Maximum zone-centre phonon frequency without LO shift, density and Poisson's ratio of crystals that contain silicon

This table holds maximum zone-centre phonon frequency without LO shift, density and Poisson's ratio for 11 crystals that contain silicon, all calculated in UPET at the PET-OMat-S level. These calculations do not show whether every one of these crystals can be made. Some exist only on paper.

\begin{tabular}{lrrrr}
\hline
crystal & structure & max. phonon at Γ, no LO shift (cm⁻¹) & density (g/cm³) & Poisson's ratio \\
\hline
Zn2SiSnP4 & I-4 & 443.3 & 3.930 & 0.2353 \\
HfWSi2Ge2 & C2 & 371.6 & 9.957 & 0.2414 \\
ZnSiO3 & R3c & 789.9 & 5.405 & 0.2537 \\
ZnSiN2 & P3m1 & 976.3 & 4.678 & 0.2653 \\
Si4GePbN8 & I-4 & 954.9 & 5.325 & 0.2707 \\
Ti3IrSi4 & Pm & 429.2 & 6.401 & 0.3087 \\
NbPdSi2 & Pmma & 391.8 & 6.932 & 0.3174 \\
Pd2SiGe & P2\_1/m & 333.3 & 8.194 & 0.3458 \\
Rh4SiAs & R-3m & 355.5 & 9.354 & 0.3493 \\
Ag4SiGeS6 & P1 & 536.5 & 4.499 & 0.3594 \\
PdPtSi & half-Heusler & 309.2 & 11.632 & 0.4044 \\
\hline
\end{tabular}

- The highest maximum zone-centre phonon frequency without LO shift in the table belongs to ZnSiN2 (976.3 cm⁻¹), the lowest to PdPtSi (309.2 cm⁻¹).
- Density and maximum zone-centre phonon frequency without LO shift tend to move in opposite directions: where density is higher, maximum zone-centre phonon frequency without LO shift is usually lower.
- Si4GePbN8 and Zn2SiSnP4 break the pattern. Density: 5.325 g/cm³ for Si4GePbN8, 3.930 g/cm³ for Zn2SiSnP4. Maximum zone-centre phonon frequency without LO shift: 954.9 cm⁻¹ for Si4GePbN8, 443.3 cm⁻¹ for Zn2SiSnP4, so the maximum zone-centre phonon frequency without LO shift of Si4GePbN8 is higher.